### Films with (100) faces that contain boron: density of states near the Fermi level and work function

This table reports calculated density of states near the Fermi level and work function for 8 films with (100) faces that contain boron. The calculations were made with PBE in CP2K 2026.2.

| crystal | crystal structure | film | DOS within 0.2 eV of the Fermi level (states/eV per atom) | work function (eV) |
|---|---|---|---|---|
| YNi2B2C(100) | I4/mmm | 3.5 Å | 0.556 | 4.234 |
| NiPdB(100) | Pmn2_1 | 7.7 Å | 0.522 | 4.960 |
| OsB2(100) | Pmmn | 7.2 Å | 0.288 | 5.147 |
| CoB(100) | Pnma | 5.2 Å | 0.826 | 3.779 |
| Nb3B2(100) | P4/mbm | 9.3 Å | 0.540 | 3.954 |
| YB4(100) | P4/mbm | 14.2 Å | 0.218 | 3.816 |
| MnCoB2(100) | Pmn2_1 | 6.0 Å | 0.516 | 4.901 |
| LaNi2B2C(100) | I4/mmm | 7.6 Å | 0.398 | 3.719 |

In this table, the work function and the density of states near the Fermi level show no clear relation to each other. The density of states near the Fermi level ranges from 0.218 states/eV per atom for YB4(100) to 0.826 states/eV per atom for CoB(100).